Films that contain selenium, calculated density of states near the Fermi level and maximum atomic spin moment

The table below lists density of states near the Fermi level and maximum atomic spin moment for 7 films that contain selenium, calculated with LDA in CP2K. Geometries come from an earlier relaxation with PBEsol.

```
crystal         crystal structure                     film  DOS within 0.2 eV of the Fermi level (states/eV per atom)  max. spin moment of an atom (μB)
KTiSe2(11-20)                 R3m                    5.6 Å                                                      0.507                              0.00
GaMo4Se8(001)               F-43m                   15.2 Å                                                      0.545                              0.00
Co3Se4(001)                  C2/m                    5.3 Å                                                      0.855                              0.62
MnZnSe2(10-10)              P-3m1                    6.5 Å                                                      0.229                              4.52
Cu3SeO2(101)                    –   8 Å, Se at the surface                                                      0.553                              0.00
MnCdSeS(11-20)                R3m                    7.6 Å                                                      0.166                              4.62
V5Se2O8(100)                    –  11 Å, Se at the surface                                                      0.485                              1.42
```

Maximum atomic spin moment and density of states near the Fermi level tend to move in opposite directions: where maximum atomic spin moment is larger, density of states near the Fermi level is usually lower. Compare Co3Se4(001) and KTiSe2(11-20): Co3Se4(001) has the larger maximum atomic spin moment (0.62 μB, 0.00 μB), yet its density of states near the Fermi level of 0.855 states/eV per atom is higher than that of KTiSe2(11-20), 0.507 states/eV per atom.